The table lists the band gap, surface energy and ionisation energy of 8 films with (11-20) faces, which we calculate with vdW-DF-cx in SIESTA 5.4.2.

```
crystal           crystal structure   film  band gap (eV)  surface energy (J/m²)  ionisation energy (eV)
LiCl(11-20)                wurtzite  7.9 Å           5.96                   0.35                    7.49
LiAgCl2(11-20)                  R3m  4.0 Å           3.51                   0.23                    6.52
InGaZnO4(11-20)                 R3m  8.2 Å           1.35                   1.35                    6.11
KCaCO3F(11-20)                P-6m2  5.2 Å           4.41                   0.62                    5.64
GaInTe2(11-20)                 R-3m  4.3 Å           0.66                   0.33                    5.34
InCuO2(11-20)                   R3m  3.5 Å           0.64                   0.91                    5.13
Al2CuAgO4(11-20)              P-6m2  7.3 Å           1.11                   1.80                    4.82
SrCd2SbP(11-20)                P3m1  4.5 Å           1.18                   0.69                    4.34
```

Of all entries, LiCl(11-20) shows the highest ionisation energy (7.49 eV) and SrCd2SbP(11-20) the lowest ionisation energy (4.34 eV). Crystals with a higher ionisation energy mostly have a larger band gap as well. GaInTe2(11-20) and SrCd2SbP(11-20) go against this tendency: GaInTe2(11-20) has the higher ionisation energy (5.34 eV against 4.34 eV), yet its band gap is smaller, 0.66 eV against 1.18 eV.